Table of calculated distance to the site's neighbours, substitution energy and change in volume per atom for point defects in crystals that contain sulfur

The distance to the site's neighbours, substitution energy and change in volume per atom reported here for 16 point defects in crystals that contain sulfur are calculated values. They were obtained with Quantum ESPRESSO 7.5, using rev-vdW-DF2.

```
crystal      crystal structure                                                              defect  mean distance to neighbours (Å)  substitution energy (eV)  change in volume (%)
Mo4Te5S3                  P3m1                                          Se-doped, cell of 36 atoms                             2.55                    -0.756                -0.858
WS2                   P6_3/mmc                                           P-doped, cell of 24 atoms                             2.43                     1.835                -0.804
Mo4Te3SeS4                P3m1                                          Sb-doped, cell of 36 atoms                             2.77                     0.699                -0.633
Zn3In2S6                  P3m1                                          Cu-doped, cell of 33 atoms                             2.30                     0.781                -0.631
Mo2Te3S                   P3m1                                           P-doped, cell of 24 atoms                             2.45                     1.168                -0.493
Pt3Te2Se2S2               P3m1                                          As-doped, cell of 36 atoms                             2.55                     0.186                -0.389
W2TeS3                    P3m1                                          As-doped, cell of 24 atoms                             2.55                     1.756                -0.233
WMoTeS3                   P3m1                                          As-doped, cell of 24 atoms                             2.56                     1.547                -0.230
WMo3Te6S2                P-6m2                                          Cl-doped, cell of 36 atoms                             2.59                     0.648                 0.189
WMoTe3S                   P3m1                                          As-doped, cell of 24 atoms                             2.57                     1.435                 0.250
TaWS4                    P-6m2                                          As-doped, cell of 24 atoms                             2.63                     2.389                 0.673
TaW3S8                    Pmm2                                          Nb-doped, cell of 24 atoms                             2.46                    -0.748                 0.996
TiS2                 CdI2 type  Bi-doped, +1% biaxial strain in the (0001) plane, cell of 27 atoms                             2.66                     4.790                 1.642
TiMoTe2S2                P-6m2                                          Sc-doped, cell of 24 atoms                             2.56                    -1.385                 2.035
ZnPbS2                     R3m                                          Br-doped, cell of 28 atoms                             2.72                     0.159                 2.061
WMoTe2S2                  P3m1                                          Bi-doped, cell of 24 atoms                             2.89                     3.811                 4.059
```

For the crystals in the table, the distance to the site's neighbours gives no clear indication of the substitution energy. As-doped WMoTe3S and Sc-doped TiMoTe2S2 have nearly the same distance to the site's neighbours (2.57 Å and 2.56 Å), but their substitution energies differ clearly (1.435 eV and -1.385 eV). Defect energies are reported for neutral defects, with atoms exchanged with the pure elements.